Table of product of resistivity and mean free path, mean nearest-neighbour distance and Drude plasma energy, crystals that contain tantalum

This table covers 15 crystals that contain tantalum. The columns give product of resistivity and mean free path, mean nearest-neighbour distance and Drude plasma energy, calculated with r2SCAN in the unnamed plane-wave code. The mean atomic mass follows directly from the formula. It was not calculated.

| crystal | structure | mean atomic mass (u) | resistivity × mean free path (×10⁻¹⁶ Ω m²) | mean nearest-neighbour distance (Å) | Drude plasma energy (eV) |
|---|---|---|---|---|---|
| Zr2Ta2CN | P3m1 | 95.06 | 18.07 | 2.22 | 2.90 |
| TaVGe | P4/nmm | 101.51 | 13.61 | 2.58 | 4.02 |
| Ta2WN3 | P-6 | 97.96 | 13.74 | 2.07 | 4.25 |
| HfTaAl4 | F-43m | 77.89 | 16.04 | 2.73 | 4.31 |
| TaMoN | P4/nmm | 96.97 | 12.58 | 2.19 | 4.39 |
| Ti2TaC3 | P-3m1 | 52.12 | 12.01 | 2.18 | 5.40 |
| Ta2AlRu | I4/mmm | 122.49 | 7.56 | 2.78 | 5.71 |
| TaAl3Cu2 | P4mm | 64.83 | 10.02 | 2.63 | 5.77 |
| TaRhW2 | P4/mmm | 162.88 | 7.26 | 2.67 | 6.13 |
| HfTaNbC3 | Imm2 | 81.40 | 10.13 | 2.25 | 6.35 |
| HfTaWC3 | Imm2 | 96.55 | 9.08 | 2.22 | 6.41 |
| TaSi | CsCl type | 104.52 | 6.75 | 2.71 | 6.78 |
| TaWN | P3m1 | 126.27 | 6.47 | 2.15 | 7.20 |
| TaNbW2 | Heusler | 160.38 | 6.54 | 2.79 | 8.05 |
| TaNb3 | Fm-3m | 114.92 | 4.15 | 2.86 | 8.95 |

Crystals with a larger product of resistivity and mean free path mostly have a lower Drude plasma energy. HfTaNbC3 and Ta2AlRu break the trend. The product of resistivity and mean free path is larger for HfTaNbC3 (10.13 ×10⁻¹⁶ Ω m²) than for Ta2AlRu (7.56 ×10⁻¹⁶ Ω m²). The Drude plasma energy is higher for HfTaNbC3 (6.35 eV) than for Ta2AlRu (5.71 eV).